# Ionisation energy, electron affinity and minimum direct gap for films with (11-20) faces

For 13 films with (11-20) faces, GPAW calculations at the PBEsol level give the ionisation energy, electron affinity and minimum direct gap shown below. All crystal structures had first been relaxed with r2SCAN.

| crystal | crystal structure | film | ionisation energy (eV) | electron affinity (eV) | minimum direct gap (eV) |
|---|---|---|---|---|---|
| ZnHgTeSe(11-20) | P3m1 | 12.9 Å | 5.3 | 4.6 | 0.7 |
| Hg2SeS(11-20) | P3m1 | 6.4 Å | 5.7 | 4.6 | 1.1 |
| HgGeS(11-20) | P3m1 | 8.9 Å | 5.0 | 4.4 | 1.1 |
| GeSnTeSe(11-20) | R3m | 6.3 Å | 4.8 | 4.1 | 1.0 |
| Ga3InSb2As2(11-20) | P3m1 | 10.7 Å | 4.6 | 4.0 | 0.7 |
| GaBP2(11-20) | R3m | 3.5 Å | 5.5 | 4.0 | 1.6 |
| Cd2TeSe(11-20) | P3m1 | 6.7 Å | 5.6 | 3.9 | 1.7 |
| AlSb(11-20) | wurtzite | 4.4 Å | 5.4 | 3.9 | 1.6 |
| NaInSe2(11-20) | R-3m | 7.9 Å | 5.4 | 3.7 | 1.8 |
| MgZnO2(11-20) | P3m1 | 6.5 Å | 5.8 | 3.6 | 2.2 |
| Si5Sn(11-20) | P3m1 | 6.0 Å, H-capped | 4.7 | 3.3 | 1.5 |
| YTlS2(11-20) | R-3m | 7.9 Å | 4.8 | 3.0 | 2.2 |
| NaTaN2(11-20) | R-3m | 6.2 Å | 3.9 | 2.5 | 1.5 |

A larger electron affinity tends to go with a smaller minimum direct gap. Compare NaInSe2(11-20) with NaTaN2(11-20). With 3.7 eV, NaInSe2(11-20) has the larger electron affinity (against 2.5 eV), yet its minimum direct gap of 1.8 eV is larger than the 1.5 eV of NaTaN2(11-20).